Films that contain copper: surface energy, ionisation energy and band gap

These 13 films that contain copper are listed with their surface energy, ionisation energy and band gap, which we calculated with PBE in Quantum ESPRESSO.

```
crystal          crystal structure    film  surface energy (J/m²)  ionisation energy (eV)  band gap (eV)
LiCuHBr(11-20)                 R3m   3.8 Å                    0.0                    5.27          2.921
AlGaCu2O4(010)                C2/m   5.9 Å                    1.0                    4.82          0.959
AlCuSe2(110)                 I-42d   6.0 Å                    0.3                    5.49          0.756
NaCuCl2(11-20)                P3m1   4.1 Å                    0.1                    4.46          2.021
Cu3AuSO(11-20)                 R3m   6.6 Å                    0.4                    5.18          0.985
CuBiTeSe(010)               Pmc2_1   4.4 Å                    0.1                    4.56          0.788
CuSbS2(010)                   Pnma   3.8 Å                    0.1                    4.91          0.767
CuCl(11-20)               wurtzite   7.7 Å                    0.0                    5.10          1.419
BaCuP(11-20)              P6_3/mmc   8.5 Å                    0.6                    2.90          0.528
AlIn2Cu3O6(100)               C2/m  21.4 Å                    1.6                    5.65          0.174
CuAgAs2Te2(100)             Pmn2_1   6.5 Å                    0.2                    4.67          0.684
InCuSeS(010)                    Cc  12.2 Å                    0.3                    5.00          0.466
ScCuS2(11-20)                 P3m1   9.4 Å                    0.6                    4.92          1.060
```

AlIn2Cu3O6(100) has the highest ionisation energy in the table, 5.65 eV, while BaCuP(11-20) has the lowest, 2.90 eV. There is no clear pattern between ionisation energy and surface energy across these crystals.